This table brings together 10 crystals that contain silicon and their density and mean nearest-neighbour distance. The numbers come from PET-MAD-S 1.6+D3(BJ) calculations run in UPET. Unlike the other columns, the mean atomic mass needs no calculation: it comes straight from the formula.

\begin{tabular}{lrrrr}
\hline
crystal & structure & mean atomic mass (u) & density (g/cm³) & mean nearest-neighbour distance (Å) \\
\hline
SiO2 & P1 & 20 & 2.0 & 1.61 \\
HfSi3O8 & Fmm2 & 33 & 2.7 & 1.63 \\
SiGeO4 & P321 & 27 & 2.8 & 1.66 \\
MgSiN2 & Pna2\_1 & 20 & 3.2 & 1.82 \\
Si2Se3S & P1 & 54 & 3.3 & 2.21 \\
MgZnSi2N4 & Pc & 25 & 4.1 & 1.81 \\
LiGaSiO4 & C2/m & 24 & 4.3 & 1.73 \\
Si2GeN4 & Cc & 26 & 4.4 & 1.74 \\
SiSn3Se8 & P-3m1 & 85 & 5.7 & 2.65 \\
TiPtSi & half-Heusler & 90 & 9.0 & 2.53 \\
\hline
\end{tabular}

Looking down the density column, the largest value belongs to TiPtSi (9.0 g/cm³) and the smallest to SiO2 (2.0 g/cm³). On the whole, crystals with a higher density also have a larger mean nearest-neighbour distance, though not every pair follows this. Not every crystal fits, though. LiGaSiO4 has a higher density than MgSiN2 (4.3 g/cm³ against 3.2 g/cm³), yet a smaller mean nearest-neighbour distance (1.73 Å against 1.82 Å). The mean density is 3.0 g/cm³ among the 4 crystals that contain oxygen, compared with 5.0 g/cm³ among the rest.